Crystals that contain magnesium: Fermi velocity and density of states near the Fermi level

Calculations with LDA in SIESTA 5.4.2 were carried out for 14 crystals that contain magnesium, and the resulting Fermi velocity and density of states near the Fermi level are tabulated below. All structures had been relaxed with PBEsol before the values were calculated. Unlike the other values, the mean atomic mass is obtained from the formula alone.

```
crystal      structure  mean Fermi velocity (×10⁵ m/s)  mean atomic mass (u)  DOS within 0.2 eV of the Fermi level (states/eV per atom)
Li2MgPb        Heusler                             8.8                  61.3                                                       0.24
Li2MgTl        Heusler                            10.2                  60.6                                                       0.31
Mg3Pd       Cu3Au type                            10.3                  44.8                                                       0.32
MgAl2        CdI2 type                            11.7                  26.1                                                       0.36
MgPb              Pmma                            11.7                 115.8                                                       0.41
MgAl             Fd-3m                            10.2                  25.6                                                       0.41
LiMgSn    half-Heusler                             8.5                  50.0                                                       0.43
MgZrRuSn         F-43m                             3.5                  83.8                                                       0.45
MgBi           WC type                            10.5                 116.6                                                       0.50
MgZrGaRu         F-43m                             4.5                  71.6                                                       0.60
MgZrZnRu         F-43m                             4.2                  70.5                                                       0.67
MgZrInRu         F-43m                             3.9                  82.9                                                       0.68
MgZrAlRu         F-43m                             3.4                  60.9                                                       0.74
MgPdO2            R-3m                             1.6                  40.7                                                       1.29
```

The density of states near the Fermi level mostly decreases as the Fermi velocity increases. MgPb does not follow this tendency. Compared with Li2MgPb, it has the higher Fermi velocity (11.7 ×10⁵ m/s against 8.8 ×10⁵ m/s), but the higher density of states near the Fermi level (0.41 states/eV per atom against 0.24 states/eV per atom). MgBi and Li2MgTl also run counter to the tendency, since for MgBi a higher Fermi velocity (10.5 ×10⁵ m/s vs. 10.2 ×10⁵ m/s for Li2MgTl) is accompanied by a higher density of states near the Fermi level (0.50 states/eV per atom vs. 0.31 states/eV per atom for Li2MgTl).